## Table of work function and mean nearest-neighbour distance for films with (11-20) faces

The table lists the work function and mean nearest-neighbour distance of 15 films with (11-20) faces. All values were calculated with PBE in CP2K.

| crystal | crystal structure | film | work function (eV) | mean nearest-neighbour distance (Å) |
|---|---|---|---|---|
| AgAu(11-20) | R-3m | 4.4 Å | 4.81 | 2.869 |
| Al4CoRu(11-20) | R-3m | 4.0 Å | 4.15 | 2.369 |
| AlB2(11-20) | P6/mmm | 10.5 Å | 4.72 | 1.918 |
| IrRu(11-20) | WC type | 5.4 Å | 4.79 | 2.578 |
| Bi2Sb3(11-20) | – | 11 Å, Bi at the surface | 4.12 | 2.928 |
| WN(11-20) | WC type | 7.2 Å | 4.52 | 2.134 |
| Ta10B2C3S5(11-20) | – | 8 Å, B at the surface | 4.35 | 2.251 |
| TaC(11-20) | P6_3/mmc | 7.4 Å | 4.13 | 2.092 |
| NiAuSn2(11-20) | P-3m1 | 12.5 Å | 4.54 | 2.642 |
| Nb2N(11-20) | P-31m | 5.2 Å | 3.62 | 2.089 |
| SrAlGe(11-20) | P-6m2 | 10.8 Å | 3.79 | 2.814 |
| CaSi2(11-20) | CdI2 type | 11.6 Å | 4.21 | 2.627 |
| NbSiGeC(11-20) | P3m1 | 7.3 Å | 3.73 | 2.107 |
| RhRu(11-20) | R-3m | 8.0 Å | 4.27 | 2.586 |
| ScNb2N3(11-20) | – | 9 Å, Sc at the surface | 2.73 | 2.156 |

The mean nearest-neighbour distance of Bi2Sb3(11-20) is 2.928 Å, the largest in the table. The mean nearest-neighbour distance of AlB2(11-20) is 1.918 Å, the smallest. Knowing the mean nearest-neighbour distance of a crystal here says little about its work function. For WN(11-20) and ScNb2N3(11-20), the mean nearest-neighbour distance is nearly the same, 2.134 Å against 2.156 Å. The work function differs clearly, 4.52 eV against 2.73 eV.